# Minimum direct gaps of crystals of space group Cmmm that contain oxygen

Calculations with PBE+U in SIESTA gave the minimum direct gaps of the 10 crystals of space group Cmmm that contain oxygen listed here. The geometries used here came from an earlier relaxation with r2SCAN. The mean atomic mass came from the formula alone and needed no calculation.

```
crystal     minimum direct gap (eV)  mean atomic mass (u)
Sr3ZrTi2O9                    2.766                  39.6
ZrTi2Pb3O9                    2.400                  63.5
ZrHf2Pb3O9                    2.455                  80.9
HfTi3O8                       2.341                  37.5
Ba2SrTi3O9                    2.431                  43.3
Ba3Ti2SnO9                    2.707                  51.4
SrCaHf2O6                     3.721                  58.1
SrCaTi2O6                     2.668                  31.9
SrCaZr2O6                     3.305                  40.6
ZrSn2Pb3O9                    2.660                  72.9
```

The mean atomic mass and the minimum direct gap showed no evident connection among these crystals. For the 3 crystals that contain calcium, the mean minimum direct gap came to 3.231 eV. The remaining crystals averaged 2.537 eV. The largest minimum direct gap was calculated for SrCaHf2O6, at 3.721 eV, and the smallest minimum direct gap for HfTi3O8, at 2.341 eV. Down the group, the minimum direct gap rose at every step: SrCaTi2O6 2.668 eV, SrCaZr2O6 3.305 eV, SrCaHf2O6 3.721 eV.